**Computed surface energy and mean nearest-neighbour distance of films that contain silver**

The calculations covered 13 films that contain silver. They were done in UPET with PET-MAD-S 1.6. The table records the surface energy and mean nearest-neighbour distance for each.

| crystal | crystal structure | film | surface energy (J/m²) | mean nearest-neighbour distance (Å) |
|---|---|---|---|---|
| ZrAg5(110) | P4/mmm | 4.1 Å | 1.23 | 2.8317 |
| Ag2Pd(001) | Immm | 17.3 Å | 1.18 | 2.8073 |
| ZnCuAgPt(110) | Pmm2 | 6.7 Å | 1.16 | 2.5921 |
| BaAg2As2(100) | I4/mmm | 6.7 Å | 0.83 | 2.7507 |
| BeAg2SnS4(100) | I-4 | 8.4 Å | 0.82 | 2.2127 |
| CdAg(110) | CsCl type | 11.7 Å | 0.79 | 2.8902 |
| InAg3(111) | Cu3Au type | 7.2 Å | 0.73 | 2.9480 |
| LiAg2Sn(110) | Heusler | 6.9 Å | 0.70 | 2.7399 |
| AgAu2Sn(001) | Cmcm | 7.4 Å | 0.58 | 2.8640 |
| In2Ag(101) | I4/mcm | 8.7 Å | 0.55 | 2.8671 |
| RbHfAgTe3(010) | P2_1/m | 6.3 Å | 0.46 | 2.8898 |
| GaAgSe2(110) | I-42d | 4.2 Å | 0.31 | 2.3898 |
| AgInTe2(11-20) | R3m | 7.0 Å | 0.24 | 2.7404 |

In these crystals, the mean nearest-neighbour distance did not follow the surface energy in any clear way.